Calculated maximum atomic spin moment and band gap on the k-point mesh of crystals of space group R3

For 12 crystals of space group R3, the maximum atomic spin moment and band gap on the k-point mesh were calculated with PBE+U, using VASP, and the results are collected in the table. Zero stands for any gap under 0.1 eV.

| crystal | max. spin moment of an atom (μB) | gap on the k-point mesh (eV) |
|---|---|---|
| GaNi2SbO6 | 1.8 | 1.72 |
| TiVNi2O6 | 1.8 | 1.40 |
| MgZnCr2O6 | 2.1 | 0.52 |
| LiYCo6O8 | 2.6 | 1.23 |
| MgCrBi2O6 | 2.8 | 0.00 |
| CrAl2CoO6 | 2.9 | 2.40 |
| K2MnSi3O9 | 3.1 | 1.82 |
| TiMnCo2O6 | 3.2 | 1.27 |
| MnCrSb2O6 | 4.1 | 0.00 |
| V2MnCoO6 | 4.5 | 0.15 |
| Mn3SbO4F3 | 4.6 | 2.31 |
| Na2GdAgI6 | 6.9 | 2.65 |

Sorting by maximum atomic spin moment does not put the band gap on the k-point mesh values into any recognisable order.